A computational survey of band gap, surface energy and electron affinity in films that contain chlorine

Here I report calculated band gap, surface energy and electron affinity for 15 films that contain chlorine. All values come from PBE calculations carried out in GPAW.

| crystal | crystal structure | film | band gap (eV) | surface energy (J/m²) | electron affinity (eV) |
|---|---|---|---|---|---|
| Y2Cl3(010) | C2/m | 7.7 Å | 0.21 | 0.576 | 2.739 |
| SrClF(100) | P4/nmm | 10.4 Å | 5.15 | 0.436 | 1.442 |
| Ag2BrCl(11-20) | R-3m | 6.1 Å | 0.72 | 0.281 | 4.826 |
| K2HCl(11-20) | R-3m | 6.4 Å | 2.81 | 0.262 | 1.078 |
| BiSeCl(010) | Pnma | 8.3 Å | 2.06 | 0.243 | 3.855 |
| K3BrCl2(11-20) | P-6m2 | 6.7 Å | 3.95 | 0.227 | 1.679 |
| CaCl2(110) | fluorite | 9.4 Å | 4.56 | 0.220 | 1.854 |
| Na3BrCl2(11-20) | P-6m2 | 8.0 Å | 4.24 | 0.216 | 2.366 |
| LiCl(11-20) | wurtzite | 5.9 Å | 5.78 | 0.206 | 1.647 |
| BaBrCl(100) | P4/nmm | 7.4 Å | 4.72 | 0.190 | 2.373 |
| CsNaCl2(11-20) | R-3m | 6.7 Å | 3.97 | 0.155 | 1.500 |
| KClO4(001) | Pnma | 7.4 Å | 5.56 | 0.093 | 1.868 |
| Cs3ClO(010) | Pnma | 4.5 Å | 1.14 | 0.075 | 1.062 |
| Cs2PbCl6(110) | Fm-3m | 7.6 Å | 1.67 | 0.071 | 5.617 |
| Cs2TeCl6(111) | Fm-3m | 12.5 Å | 2.81 | 0.048 | 3.342 |

Sorting the crystals by band gap reveals no clear pattern in the surface energy.